Here we list band gap and effective electron mass for 6 crystals that contain aluminium. The calculations used r2SCAN and were run in the unnamed plane-wave code. The structures used here come from an earlier relaxation with rVV10. Unlike the other values, the mean atomic mass does not come from the calculations. It is fixed by the formula.

```
crystal	structure	band gap (eV)	electron mass (mₑ)	mean atomic mass (u)
AlB3N4	Amm2	3.00	0.936	14
AlB3As2N2	Pmm2	0.46	0.519	30
AlBN2	Amm2	3.12	0.454	16
AlB3As4	Amm2	0.65	0.320	45
AlB3P4	Amm2	0.56	0.317	23
Al2B2P3N	P-6m2	1.13	0.301	23
```

AlBN2 has the largest band gap in the table, 3.12 eV. AlB3As2N2 has the smallest band gap, 0.46 eV. As a rule of thumb, a higher mean atomic mass comes with a smaller band gap in this table. Some crystals do not follow it. One exception is AlBN2. It has a higher mean atomic mass than AlB3N4 (16 u against 14 u), but its band gap is larger (3.12 eV against 3.00 eV). Series with one element going down a group: AlB3N4 3.00 eV, AlB3P4 0.56 eV, AlB3As4 0.65 eV. The band gap neither rises nor falls all the way.